**Calculated distance to the site's neighbours and change in volume per atom of point defects in crystals that contain antimony**

The table gives distance to the site's neighbours and change in volume per atom for 11 point defects in crystals that contain antimony, calculated with MACE-MPA-0+D3(BJ) in MACE.

```
crystal,crystal structure,defect,mean distance to neighbours (Å),change in volume (%)
Ga3In3Sb5P,Pm,10% Si,2.52,-2.48
Ga4SnSb2Se,I-42m,"S-doped, cell of 32 atoms",2.49,-1.60
BiSb3Te3S3,R3m,"Ge-doped, cell of 30 atoms",2.61,-1.47
In4SbAs3,Amm2,16.7% Si,2.57,-0.98
Al3Ga2Sb5,R3m,"Si-doped, cell of 30 atoms",2.60,-0.50
ScPdSb,Imm2,"Cu-doped, +0.75% biaxial strain in the (110) plane, cell of 24 atoms",2.70,-0.49
Sb2Te2S,R3m,"7.14% Bi, +1.2% biaxial strain in the (0001) plane",3.15,-0.35
Al4In4Sb5As3,P3m1,25% Hg,2.66,-0.32
Al3SbAs2,P3m1,"Sn-doped, cell of 24 atoms",2.63,0.28
Bi2Sb2Te5S,Pm,"Cl-doped, cell of 40 atoms",3.00,0.92
ScSbTe2Se,Cm,"Pb-doped, cell of 30 atoms",3.31,2.73
```

On the whole, the change in volume per atom is larger where the distance to the site's neighbours is larger. Cu-doped ScPdSb and Sn-doped Al3SbAs2 are an exception. The distance to the site's neighbours of Cu-doped ScPdSb, 2.70 Å, exceeds that of Sn-doped Al3SbAs2, 2.63 Å, yet the change in volume per atom of Cu-doped ScPdSb is smaller: -0.49 % against 0.28 %. Taking the 4 crystals that contain tellurium, the distance to the site's neighbours averages 3.02 Å, against 2.60 Å for the remainder. Of the crystals listed, Pb-doped ScSbTe2Se has the largest distance to the site's neighbours (3.31 Å). The smallest belongs to S-doped Ga4SnSb2Se (2.49 Å).